For 10 crystals that contain silicon, the volume per atom and bulk modulus have been calculated with SevenNet-l3i5, using SevenNet. The results are collected in the table below.

| crystal | structure | volume per atom (Å³) | bulk modulus (GPa) |
|---|---|---|---|
| ZrTi2NbSi8 | Cm | 15.1 | 151.9 |
| Ti2GaSi | Pmc2_1 | 15.9 | 132.6 |
| Si7Ge3Sn2 | Cm | 23.4 | 63.7 |
| NiPd3Si3Ge | Pm | 14.7 | 153.8 |
| Zr3Si3N8 | R3 | 11.9 | 153.9 |
| Si5Ge3Sn4 | Cm | 27.4 | 54.6 |
| TiTaMoSi6 | P2 | 14.1 | 175.8 |
| HfSi2SnO8 | P-4 | 20.5 | 15.8 |
| Pd3IrSi4 | Pm | 15.1 | 156.5 |
| TiSi4C5 | R3m | 11.0 | 175.4 |

- The highest bulk modulus in the table belongs to TiTaMoSi6 (175.8 GPa), the lowest to HfSi2SnO8 (15.8 GPa).
- Where the bulk modulus is higher, the volume per atom is usually smaller.
- One departure from the trend concerns Pd3IrSi4 and NiPd3Si3Ge. With a bulk modulus of 156.5 GPa, Pd3IrSi4 lies above NiPd3Si3Ge at 153.8 GPa, but its volume per atom, 15.1 Å³, is larger than that of NiPd3Si3Ge, 14.7 Å³.
- The 3 crystals that contain tin have a mean bulk modulus of 44.7 GPa, compared with 157.1 GPa for the others.